Crystals of three elements: Fermi velocities

Calculations with LDA in VASP 6.6.1 were carried out for 17 crystals of three elements. The table lists the resulting Fermi velocities. The crystal structures had been relaxed with r2SCAN beforehand. No calculation was needed for the mean atomic mass, which followed from the formula.

```
crystal            mean Fermi velocity (×10⁵ m/s)  mean atomic mass (u)
WSiC2 (R3m)                                  3.46                  59.0
Cd2SeS (R-3m)                                3.21                  84.0
MoSiC2 (P3m1)                                3.38                  37.0
Li2CdGe (Heusler)                            8.82                  49.7
HfWC (P3m1)                                  2.24                 124.8
RuMoN2 (R-3m)                                4.66                  56.3
CdSnAs2 (R-3m)                               7.63                  95.2
Si2GeC (C2/m)                                7.17                  35.2
NbCo2Rh (P4/mmm)                             3.03                  78.4
MoSiC2 (R3m)                                 3.05                  37.0
NbVC (P3m1)                                  2.29                  52.0
ZrBeB (P-6m2)                                5.63                  37.0
NaTiO2 (R3m)                                 3.23                  25.7
VSiC2 (R3m)                                  2.43                  25.8
InAlSb2 (Amm2)                               7.19                  96.3
TiTaC2 (P4/mmm)                              6.68                  63.2
Zn2SeS (R-3m)                                3.83                  60.4
```

The Fermi velocity did not follow the mean atomic mass in any evident way. The highest Fermi velocity in the table belonged to Li2CdGe, at 8.82 ×10⁵ m/s, and the lowest to HfWC, at 2.24 ×10⁵ m/s.